Elastic constant C13, elastic constant C12 and Young's modulus for a set of crystals that contain oxygen

Using SevenNet with SevenNet-l3i5+D3(BJ), elastic constant C13, elastic constant C12 and Young's modulus were computed for 19 crystals that contain oxygen, and these values make up the table below.

| crystal | structure | C13 (GPa) | C12 (GPa) | Young's modulus (GPa) |
|---|---|---|---|---|
| Sr2TiMnO6 | P4/mmm | 76.14 | 64 | 223.5 |
| CSO | R3m | -2.62 | 1 | 7.9 |
| Sr2ScBiO6 | P4/mmm | 54.63 | 58 | 171.9 |
| LaAl2BiO6 | P4/mmm | 153.06 | 165 | 290.8 |
| TaAlPb2O6 | P4/mmm | 115.81 | 106 | 252.3 |
| Y2Al3GaIn2O12 | R3 | 110.64 | 162 | 196.4 |
| ScAlCu2O4 | P-3m1 | 104.35 | 86 | 136.7 |
| Hf2SiSnO8 | I-4m2 | 133.73 | 91 | 185.4 |
| ScInO3 | R3m | 81.79 | 153 | 147.2 |
| AlGa2InO6 | P-3m1 | 120.88 | 193 | 184.0 |
| BaGaBH2O3 | P6_3/m | 52.95 | 69 | 64.5 |
| LiCd5O3F5 | R3m | 51.87 | 63 | 53.0 |
| AlGaO3 | R32 | 118.56 | 164 | 288.6 |
| ZrZnO3 | R3c | 112.21 | 137 | 158.7 |
| Rb3Ta3B2O12 | P-62m | 63.86 | 120 | 189.6 |
| Zn2AlIn3O8 | R-3m | 105.21 | 117 | 167.8 |
| MgTi2NiO6 | R3 | 106.13 | 155 | 192.1 |
| Ca2TaAlO6 | P4/mmm | 101.52 | 99 | 257.6 |
| Ga3SbO6 | R3 | 92.40 | 143 | 160.9 |

The elastic constant C13 ranges from -2.62 GPa for CSO up to 153.06 GPa for LaAl2BiO6. As a rule, though not without exceptions, a higher elastic constant C12 goes together with a higher elastic constant C13 in this table. Against the tendency, ScInO3 combines a higher elastic constant C12 than Hf2SiSnO8 (153 GPa against 91 GPa) with an elastic constant C13 that is lower (81.79 GPa against 133.73 GPa). Among the crystals, 8 contain aluminium. Their mean elastic constant C13 is 116.25 GPa, while that of the others is 74.83 GPa.